Using AM05 in ABINIT 10.8.3, we calculated the minimum direct gaps of 7 crystals that contain zinc, and the results are listed below. For the record, PBE was used to relax the crystal structures before these values were calculated. Unlike the other columns, the mean atomic mass comes straight from the formula rather than from the calculations.

```
crystal     structure  mean atomic mass (u)  minimum direct gap (eV)
Zn6Te2SeS3       P3m1                  68.6                     0.18
Zn2TeS           P3m1                  72.6                     0.22
Mg2ZnTe2S        P3m1                  66.9                     0.57
ZnPb2Te2S        P3m1                 127.8                     0.95
ZnIn2O4        spinel                  51.3                     1.16
MgZn2O3          P3m1                  33.8                     1.26
MgZn3S4          Pmm2                  43.6                     2.23
```

A larger minimum direct gap mostly comes with a lower mean atomic mass in this table, though not in every case. Exceptions exist. Take ZnPb2Te2S: its minimum direct gap, 0.95 eV, is larger than that of Zn6Te2SeS3, 0.18 eV. Yet its mean atomic mass, 127.8 u, is higher than that of Zn6Te2SeS3, 68.6 u. These results do not show which of the crystals can be made, and some of them have only ever existed on paper.